Substitution energy, change in volume per atom and distance to the site's neighbours across point defects in crystals that contain titanium

Here you will find 11 point defects in crystals that contain titanium, each with its substitution energy, change in volume per atom and distance to the site's neighbours as calculated in MACE 0.3.16 at the MACE-MPA-0 level.

```
crystal   crystal structure                                                              defect  substitution energy (eV)  change in volume (%)  mean distance to neighbours (Å)
Mg7Ti                 P-6m2                                          Li-doped, cell of 24 atoms                      0.10                 -0.44                            3.133
TiAlGa                I-4m2                                          Sn-doped, cell of 24 atoms                      1.03                  1.92                            2.849
Zr3TiSi4                 Pm                                          Al-doped, cell of 32 atoms                      0.90                  0.57                            2.721
Hf2TiN3              P2_1/m                                           O-doped, cell of 24 atoms                     -1.37                  0.32                            2.332
ZrTiCN                  R3m                                          Sn-doped, cell of 28 atoms                      5.13                  0.20                            2.295
ZrTi3N4                Cmmm                                           O-doped, cell of 32 atoms                     -1.79                  0.53                            2.282
Hf3TiN4                C2/m  V-doped, +1.5% biaxial strain in the (010) plane, cell of 32 atoms                      1.64                 -0.73                            2.244
ZrTiN                Pmn2_1                                           O-doped, cell of 24 atoms                     -1.76                 -0.42                            2.219
TiNbInC               P-6m2                                           N-doped, cell of 32 atoms                     -1.07                 -0.60                            2.159
Hf2Ti3N5               C2/m                                           C-doped, cell of 30 atoms                      1.42                  0.13                            2.158
Ti2N               P4_2/mnm                                           O-doped, cell of 24 atoms                     -1.59                  0.46                            2.101
```

The distance to the site's neighbours and the substitution energy vary largely independently of each other across the table. O-doped ZrTi3N4 and V-doped Hf3TiN4 have nearly the same distance to the site's neighbours (2.282 Å and 2.244 Å) but clearly different substitution energies (-1.79 eV and 1.64 eV). Of all the crystals listed, Sn-doped ZrTiCN comes out with the highest substitution energy (5.13 eV), while O-doped ZrTi3N4 has the lowest (-1.79 eV).

The defect energies are for neutral defects and for atoms exchanged with the pure elements.